Crystals that contain sulfur compared by formation energy, band gap and volume per atom

We calculated the formation energy, band gap and volume per atom of 10 crystals that contain sulfur with WC, using SIESTA, and list them in the table. Unlike the other columns, the mean atomic mass is not calculated but taken from the chemical formula.

| crystal | structure | mean atomic mass (u) | formation energy (eV/atom) | band gap (eV) | volume per atom (Å³) |
|---|---|---|---|---|---|
| Li8SeS3 | Pm-3m | 19.2 | −1.37 | 3.028 | 16.2 |
| LiAlS2 | P3m1 | 24.5 | −1.17 | 1.421 | 19.8 |
| Li3AlGa2SO5 | P1 | 24.9 | −2.05 | 2.938 | 10.0 |
| Zr2HfTiSO7 | C2 | 46.1 | −3.09 | 1.810 | 14.7 |
| SrAs2S6 | P-31m | 47.8 | −0.34 | 0.000 | 23.7 |
| MgZn2CdS4 | P3m1 | 49.5 | −0.92 | 1.722 | 21.8 |
| Zn2TeS | R3m | 72.6 | −0.43 | 0.302 | 24.1 |
| MgPbS2 | R3m | 73.9 | −0.85 | 1.210 | 28.5 |
| ZnCd2HgS4 | P1 | 77.4 | −0.67 | 0.989 | 23.2 |
| Zn3Hg2SeS4 | R3m | 80.5 | −0.50 | 0.000 | 22.7 |

The mean band gap is 2.462 eV for the 3 crystals that contain lithium and 0.862 eV for those that do not. On the whole, the band gap is smaller where the formation energy is higher, although the rule is not strict. Li8SeS3 and Zr2HfTiSO7 provide a counterexample. The formation energy of Li8SeS3 is higher (−1.37 eV/atom against −3.09 eV/atom), but the band gap of Li8SeS3 is larger (3.028 eV against 1.810 eV).